The table below covers 8 crystals that contain scandium. The densities of states near the Fermi level in it were calculated with PBEsol, using FLEUR. One thing to keep in mind: the structures were relaxed beforehand with a different method, PBE. The mean atomic mass isn't something we calculated. It follows directly from the formula.

```
crystal,structure,mean atomic mass (u),DOS within 0.2 eV of the Fermi level (states/eV per atom)
ScCd3,P6_3/mmc,96,0.625
Sc3Cd,P6_3/mmc,62,1.503
ScN,rock salt,29,0.026
Sc3PbB,Pm-3m,71,0.278
ScTaIr6B,F-43m,154,0.372
ScRh3B,Pm-3m,73,0.659
Sc3TlB,Pm-3m,70,0.906
ScHf2Nb,Pmm2,124,0.955
```

Knowing the density of states near the Fermi level of a crystal in this table doesn't really tell you much about its mean atomic mass. Among these crystals, Sc3Cd has the highest density of states near the Fermi level, 1.503 states/eV per atom, while ScN has the lowest, 0.026 states/eV per atom.